### Lattice parameter a and elastic constant C13 for a set of crystals of the CdI2 type

Here 6 crystals of the CdI2 type are compared by their lattice parameter a and elastic constant C13, each value calculated with PBEsol as implemented in SIESTA 5.4.2.

```
crystal	a (Å)	C13 (GPa)
SrPb2	4.8385	25.88
NaGe2	4.0421	15.50
BaPb2	4.9289	26.53
Al2In	3.0208	40.04
Li2F	2.8669	-0.54
Al2Cd	2.9106	59.68
```

If the crystals are sorted by elastic constant C13, the lattice parameter a column does not follow in any clear way. At the top of the range stands BaPb2, with a lattice parameter a of 4.9289 Å. At the bottom stands Li2F, with 2.8669 Å.